**Computed surface energy, ionisation energy and band gap for films that contain nitrogen**

For 10 films that contain nitrogen, the table gives the surface energy, ionisation energy and band gap as obtained from LDA calculations carried out with SIESTA 5.4.2.

```
crystal        crystal structure    film  surface energy (J/m²)  ionisation energy (eV)  band gap (eV)
AlGaPN(11-20)               P3m1   5.2 Å                   0.97                     5.5           1.47
ScAlN2(110)               P4/mmm  12.8 Å                   1.38                     3.7           1.09
Sc2AlN3(001)                Cmcm   4.3 Å                   1.45                     3.6           0.95
Sc5InN6(100)                C2/m   6.8 Å                   1.62                     3.8           0.67
InN(110)             zinc blende  10.6 Å                   1.64                     5.5           0.50
ZnSnN2(11-20)                R3m   5.1 Å                   1.71                     5.4           0.18
ScInN2(11-20)               P3m1   7.1 Å                   1.75                     4.7           1.45
InAlN2(110)                I-42d   9.9 Å                   2.22                     5.5           1.19
GaAlN2(11-20)               P3m1   7.8 Å                   2.47                     5.8           2.28
Si3N4(0001)               P6_3/m   4.4 Å                   3.41                     6.0           1.19
```

The surface energy and the ionisation energy go roughly hand in hand: a higher surface energy usually comes with a higher ionisation energy. Sc5InN6(100) and AlGaPN(11-20) go against this trend. Sc5InN6(100) has the higher surface energy of the two (1.62 J/m² against 0.97 J/m²), yet its ionisation energy, 3.8 eV, is lower than that of AlGaPN(11-20), 5.5 eV. If we separate the 4 crystals that contain scandium from the others, their mean ionisation energy is 4.0 eV against 5.6 eV.